Computed with PBEsol (VASP): maximum zone-centre phonon frequency without LO shift and formation energy for 12 crystals that contain beryllium.

```
crystal     structure  max. phonon at Γ, no LO shift (cm⁻¹)  formation energy (eV/atom)
BeTeO4            I-4                                 811.6                     −1.4310
Be2Cd3Se4S      I-4m2                                 502.4                     −0.6064
BeCd4Se5          I-4                                 455.6                     −0.5917
BeCd2HgS4        Pmm2                                 522.0                     −0.5751
ZnBeTe2        Pmc2_1                                 476.1                     −0.3570
BaBe2Sb2       I4/mmm                                 449.9                     −0.3404
Be4CdTe5        I-4m2                                 516.3                     −0.3191
BeSnSe2          R-3m                                 296.0                     −0.2984
Ta2Be          I4/mcm                                 584.1                     −0.1481
BeHg2Te3         P3m1                                 458.0                     −0.1298
KBeSb          P6_3mc                                 497.7                     −0.1078
BeGeAs2          P3m1                                 528.5                     −0.0921
```

Sorting by the maximum zone-centre phonon frequency without LO shift does not sort the formation energy in any clear way.